## Volume per atom, maximum zone-centre phonon frequency without LO shift and shear modulus of crystals of two elements

This table holds calculated values of the volume per atom, maximum zone-centre phonon frequency without LO shift and shear modulus for 10 crystals of two elements. The calculations were done in LAMMPS 22 Jul 2025 at the MEAM level. We should keep in mind that the mean atomic mass comes from the formula alone, not from the calculations.

| crystal | mean atomic mass (u) | volume per atom (Å³) | max. phonon at Γ, no LO shift (cm⁻¹) | shear modulus (GPa) |
|---|---|---|---|---|
| SiC (zinc blende) | 20.0 | 10.357 | 1140.0 | 131.2 |
| CoNi (P4/mmm) | 58.8 | 11.014 | 308.0 | 96.8 |
| Co5Ni (P2/m) | 58.9 | 11.027 | 291.5 | 89.5 |
| Fe7Ni2 (P-31m) | 56.5 | 11.668 | 250.5 | 50.8 |
| AlCo (CsCl type) | 43.0 | 11.685 | 301.4 | 110.8 |
| Ni5Pt (P2/m) | 81.4 | 11.735 | 288.9 | 82.0 |
| Ni3Pd (P2_1/m) | 70.6 | 12.049 | 282.2 | 73.7 |
| Ni3Pd4 (R-3m) | 86.0 | 13.359 | 265.8 | 61.2 |
| NiPt7 (P2/m) | 178.0 | 14.592 | 206.3 | 68.4 |
| Al7Co (P2/m) | 31.0 | 15.301 | 381.5 | 38.4 |

The highest shear modulus in the table belongs to SiC (131.2 GPa). The lowest shear modulus belongs to Al7Co (38.4 GPa). Crystals with a larger volume per atom mostly have a lower shear modulus, although this is a tendency rather than a strict rule. An exception appears with Ni3Pd and Fe7Ni2. The shear modulus of Ni3Pd is higher (73.7 GPa, against 50.8 GPa for Fe7Ni2), even though Ni3Pd has the larger volume per atom (12.049 Å³, against 11.668 Å³). We see the same kind of departure when comparing AlCo with Co5Ni. Here AlCo has the larger volume per atom, 11.685 Å³ as opposed to 11.027 Å³, and yet its shear modulus (110.8 GPa) is higher than that of Co5Ni (89.5 GPa). Although Fe7Ni2 and AlCo share nearly the same volume per atom, 11.668 Å³ and 11.685 Å³, they differ clearly in shear modulus, which is 50.8 GPa for Fe7Ni2 and 110.8 GPa for AlCo.